The table lists the Fermi velocity and maximum atomic spin moment of 9 crystals of four elements, calculated with rSCAN in VASP 6.6.1. All structures had been relaxed with PBEsol prior to these calculations. The column of mean atomic mass is derived from the formula alone.

\begin{tabular}{lrrrr}
\hline
crystal & structure & mean atomic mass (u) & mean Fermi velocity (×10⁵ m/s) & max. spin moment of an atom (μB) \\
\hline
HfCrCN & R3m & 64.13 & 4.019 & 2.66 \\
TiSiSnC & Pmm2 & 51.67 & 3.777 & 1.05 \\
NbFeCoSi & F-43m & 58.94 & 2.831 & 1.21 \\
VSiSnC & P3m1 & 52.44 & 3.377 & 2.55 \\
HfCrNO & R3m & 65.12 & 2.950 & 1.31 \\
HfFeNO & R3m & 66.09 & 1.704 & 3.03 \\
MnFeNiPt & P4mm & 91.14 & 3.028 & 3.85 \\
LaPrCF & R3m & 77.71 & 4.557 & 1.87 \\
EuCdCuPd & F-43m & 108.58 & 2.704 & 6.42 \\
\hline
\end{tabular}

The maximum atomic spin moment spans from 1.05 μB for TiSiSnC to 6.42 μB for EuCdCuPd. Crystals with a higher mean atomic mass tend to have a larger maximum atomic spin moment as well. The trend does not hold for HfCrNO and VSiSnC. Although the mean atomic mass of HfCrNO is higher (65.12 u versus 52.44 u), its maximum atomic spin moment, 1.31 μB, is smaller than that of VSiSnC, 2.55 μB. A mean maximum atomic spin moment of 1.60 μB is found for the 3 crystals that contain silicon, against 3.19 μB for all others.